Results for phosphorus-doped crystals: distance to the site's neighbours and density of states near the Fermi level

The values below were calculated, not measured. They cover distance to the site's neighbours and density of states near the Fermi level for 8 phosphorus-doped crystals and were obtained with rev-vdW-DF2 in VASP.

```
crystal,crystal structure,defect,mean distance to neighbours (Å),DOS within 0.4 eV of the Fermi level (states/eV per atom)
ScGeSbTe4,R3m,"P-doped, cell of 28 atoms",2.57,0.128
ZrHf3Te4Se4,P3m1,"P-doped, cell of 36 atoms",2.54,0.260
MoSnSe4,P-6m2,"P-doped, cell of 24 atoms",2.47,0.351
NbW2SnS8,P-6m2,"P-doped, cell of 36 atoms",2.46,0.266
NbWSe2S2,P-6m2,"P-doped, cell of 24 atoms",2.45,0.495
TaMoTeSe3,P3m1,"P-doped, cell of 24 atoms",2.44,0.447
NbWSe4,P-6m2,"P-doped, cell of 24 atoms",2.43,0.542
TiMoTe2Se2,P3m1,"P-doped, cell of 24 atoms",2.40,0.412
```

The highest density of states near the Fermi level was found for P-doped NbWSe4, at 0.542 states/eV per atom. The lowest density of states near the Fermi level was that of P-doped ScGeSbTe4, at 0.128 states/eV per atom. A tendency showed between density of states near the Fermi level and distance to the site's neighbours: as one rose, the other mostly fell. The comparison of P-doped NbWSe2S2 with P-doped TiMoTe2Se2 ran the other way. With 0.495 states/eV per atom against 0.412 states/eV per atom, P-doped NbWSe2S2 had the higher density of states near the Fermi level, yet its distance to the site's neighbours of 2.45 Å was larger than the 2.40 Å of P-doped TiMoTe2Se2.